This page collects calculated values of change in volume per atom and density of states near the Fermi level for 9 point defects in crystals that contain titanium. All calculations were carried out in the unnamed plane-wave code with r2SCAN.

```json
[
  {"crystal": "Zr4HfTiN6", "crystal structure": "Cm", "defect": "16.7% Se", "change in volume (%)": 12.02, "DOS within 0.4 eV of the Fermi level (states/eV per atom)": 0.372},
  {"crystal": "Ti2Ta2VC5", "crystal structure": "R-3m", "defect": "16.7% Pb", "change in volume (%)": 2.73, "DOS within 0.4 eV of the Fermi level (states/eV per atom)": 0.334},
  {"crystal": "TiTa3C4", "crystal structure": "Pm-3m", "defect": "Cl-doped, cell of 32 atoms", "change in volume (%)": 3.72, "DOS within 0.4 eV of the Fermi level (states/eV per atom)": 0.288},
  {"crystal": "Ti", "crystal structure": "hcp", "defect": "5.56% Ga", "change in volume (%)": -1.25, "DOS within 0.4 eV of the Fermi level (states/eV per atom)": 1.089},
  {"crystal": "Ti2TaVSi4", "crystal structure": "Pmm2", "defect": "Nb-doped, cell of 32 atoms", "change in volume (%)": 1.34, "DOS within 0.4 eV of the Fermi level (states/eV per atom)": 0.498},
  {"crystal": "Ti5Se4", "crystal structure": "I4/m", "defect": "Te-doped, cell of 27 atoms", "change in volume (%)": 1.55, "DOS within 0.4 eV of the Fermi level (states/eV per atom)": 0.752},
  {"crystal": "Ti2Si3Ge", "crystal structure": "P2", "defect": "Bi-doped, cell of 36 atoms", "change in volume (%)": 2.40, "DOS within 0.4 eV of the Fermi level (states/eV per atom)": 0.328},
  {"crystal": "Ti2WMoSi4", "crystal structure": "Pmm2", "defect": "25% Ge, +1.5% biaxial strain in the (001) plane", "change in volume (%)": 1.73, "DOS within 0.4 eV of the Fermi level (states/eV per atom)": 0.418},
  {"crystal": "HfTiN2", "crystal structure": "Pmmn", "defect": "Pb-doped, cell of 32 atoms", "change in volume (%)": 4.44, "DOS within 0.4 eV of the Fermi level (states/eV per atom)": 0.325}
]
```

Of all entries, Zr4HfTiN6 with 16.7% Se shows the largest change in volume per atom (12.02 %). At the other end stands Ti with 5.56% Ga, with -1.25 %. There is a general tendency for the density of states near the Fermi level to decrease as the change in volume per atom increases, with some departures from it. One departure concerns Zr4HfTiN6 with 16.7% Se and Cl-doped TiTa3C4. The change in volume per atom is 12.02 % for Zr4HfTiN6 with 16.7% Se and 3.72 % for Cl-doped TiTa3C4, while the density of states near the Fermi level is 0.372 states/eV per atom and 0.288 states/eV per atom respectively, so the density of states near the Fermi level of Zr4HfTiN6 with 16.7% Se is higher despite the larger change in volume per atom.